Calculated band gaps are given for 10 crystals that contain antimony. The calculations were done with HSE06@PBE in GPAW. Before these calculations, the structures had been relaxed with PBE. Unlike the other columns, the mean atomic mass is taken from the formula. No calculation is needed for it.

```
crystal             band gap (eV)  mean atomic mass (u)
Na2TaSbO6 (P2_1/c)           4.54                 44.47
Li2TaSbO6 (P4/m)             3.36                 41.26
BiSbAs2O10 (P-1)             2.43                 45.76
KSbS2 (C2/c)                 2.32                 56.24
K4AgAuBiSb (Cm)              1.56                 99.00
BiSbSe3 (Pnma)               1.38                113.53
BiSbSe3 (Cc)                 1.19                113.53
AlGa7SbP7 (Cm)               0.99                 53.35
Al3Ga2InSb6 (C2)             0.97                 88.81
Sb2As2Te5Se (Pm)             0.63                111.03
```

In most cases, a higher mean atomic mass goes with a smaller band gap. Exceptions may occur. One exception is K4AgAuBiSb compared with AlGa7SbP7: K4AgAuBiSb has the higher mean atomic mass of the two (99.00 u against 53.35 u), yet its band gap is larger (1.56 eV against 0.99 eV). Averaged over the 3 crystals that contain oxygen, the band gap is 3.44 eV. Averaged over the others, it is 1.29 eV.